Table: elastic constant C33, lattice parameter a and maximum zone-centre phonon frequency without LO shift of crystals of space group I-4m2

Here are elastic constant C33, lattice parameter a and maximum zone-centre phonon frequency without LO shift for 13 crystals of space group I-4m2. None of these are measured. They were calculated with PET-OMAD-S+D3(BJ) in UPET 0.3.1.

| crystal | C33 (GPa) | a (Å) | max. phonon at Γ, no LO shift (cm⁻¹) |
|---|---|---|---|
| Mg4CdS5 | 70.5 | 3.99 | 411 |
| Ga4InSb5 | 72.4 | 4.32 | 224 |
| Zn5Te3Se2 | 78.1 | 4.13 | 228 |
| In5SbAs2P2 | 79.9 | 4.25 | 314 |
| Ga4InSb3As2 | 80.7 | 4.19 | 249 |
| Al2InSbAs2 | 87.0 | 4.17 | 356 |
| MgZn2SeS2 | 89.3 | 3.88 | 376 |
| Al5SbAs2P2 | 106.7 | 3.97 | 442 |
| AlGa2As2P | 108.3 | 3.92 | 390 |
| Ga4InP5 | 118.3 | 3.86 | 378 |
| AlGa2As2N | 127.4 | 3.69 | 465 |
| Al2BSbAs2 | 139.9 | 3.80 | 566 |
| Ga4InN5 | 245.9 | 3.22 | 685 |

- Ga4InN5 has the highest elastic constant C33, at 245.9 GPa. Mg4CdS5 has the lowest, at 70.5 GPa.
- Elastic constant C33 and lattice parameter a tend to move in opposite directions. Where the elastic constant C33 is higher, the lattice parameter a is usually smaller.
- The tendency does not hold for In5SbAs2P2 and Mg4CdS5. The elastic constant C33 is 79.9 GPa for In5SbAs2P2 and 70.5 GPa for Mg4CdS5. The lattice parameter a is 4.25 Å for In5SbAs2P2 and 3.99 Å for Mg4CdS5, so larger for In5SbAs2P2.